GPAW calculations with r2SCAN give the density and mean nearest-neighbour distance listed here for 7 crystals of space group Pmm2. Mean atomic mass is fixed by the formula, so it is not a result of these calculations.

```
crystal,mean atomic mass (u),density (g/cm³),mean nearest-neighbour distance (Å)
TiAlCoCu,49.3,6.313,2.41
BaSrHfTiO6,54.7,6.737,2.12
TaNbWMoN4,76.2,12.103,2.19
AlTlAsP,84.3,5.616,2.47
Mg2Hg2Te3S,108.1,5.639,2.66
Ta3Nb3Al2,109.4,10.422,2.63
HfAg5Sn2,119.4,10.168,2.91
```

Crystals with a higher mean atomic mass mostly have a larger mean nearest-neighbour distance as well. Compare BaSrHfTiO6 and TiAlCoCu: the mean atomic mass is higher for BaSrHfTiO6 (54.7 u, against 49.3 u), but the mean nearest-neighbour distance is smaller (2.12 Å, against 2.41 Å). The largest mean nearest-neighbour distance belongs to HfAg5Sn2 (2.91 Å), the smallest to BaSrHfTiO6 (2.12 Å).